For 8 crystals of two elements we compute the net spin moment per atom and bulk modulus with PBEsol in VASP. The table gives the values.

```
crystal             net moment per atom (μB)  bulk modulus (GPa)
FeCo4 (I4/mmm)                           1.8              223.84
Fe3Sb (Cu3Au type)                       1.7              129.20
Ni7Au (Fm-3m)                            0.5              216.29
CoSn (CsCl type)                         0.3              137.83
Co3Pt (Cu3Au type)                       1.4              236.26
Co3Mo (Cu3Au type)                       0.1              287.89
TiF2 (fluorite)                          0.7              124.65
InCo (CsCl type)                         0.2              149.95
```

Comparing the net spin moment per atom with the bulk modulus, we see no consistent pattern. Co3Mo has the highest bulk modulus in the table (287.89 GPa), and TiF2 has the lowest bulk modulus (124.65 GPa).